# Density of states near the Fermi level and work function for a set of films that contain aluminium

For this exercise I calculated the density of states near the Fermi level and work function of 15 films that contain aluminium with r2SCAN, running GPAW 26.7.0, and collected the results in the table below. I took crystal structures that had already been relaxed with PBE.

```
crystal         crystal structure                     film  DOS within 0.2 eV of the Fermi level (states/eV per atom)  work function (eV)
SrAlGe(11-20)               P-6m2                    4.3 Å                                                       0.93                3.50
NbAl2Ni(100)                I-4m2                    5.7 Å                                                       0.66                4.27
TiAl(11-20)               WC type                    5.8 Å                                                       0.52                3.47
CaAlSi(11-20)               P-6m2                    6.3 Å                                                       0.49                4.08
Al2Ni(001)                      –  12 Å, Al at the surface                                                       0.44                4.12
AlNi(110)               CsCl type                   22.5 Å                                                       0.44                4.86
Al3Cu5Bi2(110)                  –  10 Å, Bi at the surface                                                       0.42                3.56
Al4CuPt(100)                 I422                   12.3 Å                                                       0.39                4.37
Al3Cu2(10-11)               P-3m1                    8.8 Å                                                       0.37                4.26
Al3Ga(100)                 P2_1/m                   19.9 Å                                                       0.36                4.34
Al4Cu(001)                   C2/m                   17.8 Å                                                       0.33                4.28
Al3NiAg2(110)              P4/mmm                    8.4 Å                                                       0.32                4.64
AlCu(110)                       –  10 Å, Al at the surface                                                       0.30                4.51
Al2CuAgAu(001)                  –   9 Å, Au at the surface                                                       0.30                4.54
Al3GaPt4(001)                   –  10 Å, Ga at the surface                                                       0.26                4.62
```

Of all entries, SrAlGe(11-20) has the highest density of states near the Fermi level, at 0.93 states/eV per atom, and Al3GaPt4(001) the lowest, at 0.26 states/eV per atom. A larger work function tends to come with a lower density of states near the Fermi level here, although the pattern is not strict. There are exceptions, such as AlNi(110) and Al4Cu(001): AlNi(110) has the larger work function (4.86 eV against 4.28 eV), yet its density of states near the Fermi level is higher (0.44 states/eV per atom against 0.33 states/eV per atom). The work function of SrAlGe(11-20) (3.50 eV) is close to that of TiAl(11-20) (3.47 eV). Their densities of states near the Fermi level, 0.93 states/eV per atom and 0.52 states/eV per atom, differ clearly.